### Table of films that contain carbon with ionisation energy and surface energy

The table below lists the ionisation energy and surface energy of 9 films that contain carbon, all calculated with PBEsol in VASP 6.6.1.

```
crystal         crystal structure    film  ionisation energy (eV)  surface energy (J/m²)
BaCO3(100)                   C2/m  13.5 Å                    5.33                  0.357
Li2CO3(001)                  C2/c   8.4 Å                    6.08                  0.200
VGaC2(11-20)               P6_3mc   8.3 Å                    4.54                  2.002
KSeCN(010)                   Pbcm  16.7 Å                    5.56                  0.178
ZrSiC2(11-20)              P6_3mc   6.6 Å                    3.54                  1.316
Si2Ge5C(11-20)               P3m1   3.8 Å                    4.95                  0.542
Ag2CO3(001)                P2_1/m   4.9 Å                    5.81                  0.398
ScAlTeC(11-20)                R3m   3.8 Å                    5.12                  0.243
CO2(001)                 P4_12_12   7.0 Å                    9.12                 -0.374
```

On the whole, ionisation energy and surface energy move in opposite directions here. Where the ionisation energy is higher, the surface energy is usually lower. Compare Ag2CO3(001) with ScAlTeC(11-20). Although Ag2CO3(001) has the higher ionisation energy, 5.81 eV against 5.12 eV, its surface energy of 0.398 J/m² is higher than that of ScAlTeC(11-20), 0.243 J/m².